Calculations with r2SCAN, performed in VASP 6.6.1, provide the density, effective electron mass and band gap of the 6 crystals of space group P-4 tabulated below. The column for mean atomic mass requires no calculation, since it is determined by the chemical formula.

```
crystal    density (g/cm³)  electron mass (mₑ)  band gap (eV)  mean atomic mass (u)
Ti3Si5C8               3.5                0.67            1.3                 23.76
MgGeAsP                3.6                0.66            1.6                 50.71
ZrSnSe2S2              3.8                0.65            1.4                 72.00
AlCuTeS                4.6                0.20            1.6                 62.55
GaCuSeS                5.0                0.12            0.9                 61.08
ZnSnAsP                5.0                0.06            0.8                 72.50
```

Among the entries, Ti3Si5C8 has the largest effective electron mass, at 0.67 mₑ, and ZnSnAsP has the smallest effective electron mass, at 0.06 mₑ. The data suggest an inverse link between density and effective electron mass, in the sense that a smaller effective electron mass is mostly found together with a higher density.